**Table of maximum gap near the Fermi level and change in volume per atom for point defects in crystals that contain magnesium**

The table lists maximum gap near the Fermi level and change in volume per atom for 9 point defects in crystals that contain magnesium. All values were calculated at the PBEsol level with the unnamed code.

\begin{tabular}{lrrrr}
\hline
crystal & crystal structure & defect & max. gap near the Fermi level (eV) & change in volume (\%) \\
\hline
MgO & rock salt & Pb-doped, cell of 54 atoms & 2.6 & 4.0 \\
Mg2ZrO4 & I-42d & 12.5\% N & 2.1 & 2.3 \\
MgZnO2 & P-4m2 & 25\% Ga & 1.5 & 1.9 \\
MgCu2SiS4 & Pmn2\_1 & Se-doped, cell of 32 atoms & 1.6 & 1.0 \\
MgSe & zinc blende & Cd-doped, cell of 54 atoms & 2.4 & 0.3 \\
KMgP & Cmme & Ba-doped, −4.5\% biaxial strain in the (110) plane, cell of 24 atoms & 1.5 & 0.2 \\
Mg2Pb4Se3S3 & Cm & As-doped, cell of 24 atoms & 0.2 & 0.0 \\
Mg2Cd2Te3Se & C2 & 5.56\% Sb & 1.0 & 0.0 \\
La2MgMnO6 & R-3 & Li-doped, cell of 40 atoms & 1.5 & -1.0 \\
\hline
\end{tabular}

A larger maximum gap near the Fermi level mostly goes with a larger change in volume per atom here. Compare Cd-doped MgSe (maximum gap near the Fermi level 2.4 eV, change in volume per atom 0.3 %) with MgZnO2 with 25% Ga (maximum gap near the Fermi level 1.5 eV, change in volume per atom 1.9 %). Here the crystal with the larger maximum gap near the Fermi level has the smaller change in volume per atom.